The values of effective electron mass, band gap and effective hole mass in this table are calculated, not measured. They come from r2SCAN runs in the unnamed code for 10 crystals that contain calcium. The geometries used here come from an earlier relaxation with PBEsol. The mean atomic mass needs no calculation. The formula fixes it.

| crystal | electron mass (mₑ) | band gap (eV) | hole mass (mₑ) | mean atomic mass (u) |
|---|---|---|---|---|
| Ca4ZrHf3S12 (Pm) | 0.514 | 0.84 | 0.6 | 58.59 |
| Ca2ZrHfS6 (Pmc2_1) | 0.520 | 0.82 | 0.7 | 54.22 |
| Ca4Zr3HfS12 (Pm) | 0.542 | 0.80 | 0.7 | 49.86 |
| SrCa2F6 (P-3m1) | 0.550 | 7.82 | 2.5 | 31.31 |
| Ba2Ca3As2O2 (I4/mmm) | 0.572 | 1.50 | 0.9 | 64.08 |
| BaCaZr2O6 (Pm) | 0.610 | 3.72 | 1.7 | 45.59 |
| Ca2ClF3 (R3m) | 0.620 | 6.71 | 1.9 | 28.77 |
| BaCaTi2O6 (Pm) | 0.729 | 2.58 | 1.2 | 36.91 |
| SrCaZr2O6 (I-42m) | 0.903 | 4.38 | 1.0 | 40.61 |
| SrCaPt3O8 (R3m) | 1.585 | 1.20 | 2.6 | 64.69 |

Crystals with a larger band gap mostly have a lower mean atomic mass. The tendency has exceptions. Compare Ba2Ca3As2O2 with Ca4Zr3HfS12. The band gap of Ba2Ca3As2O2 is larger, at 1.50 eV versus 0.80 eV. Its mean atomic mass, at 64.08 u versus 49.86 u, is higher all the same.

The calculations say nothing about whether these crystals can be made. Some have only been computed.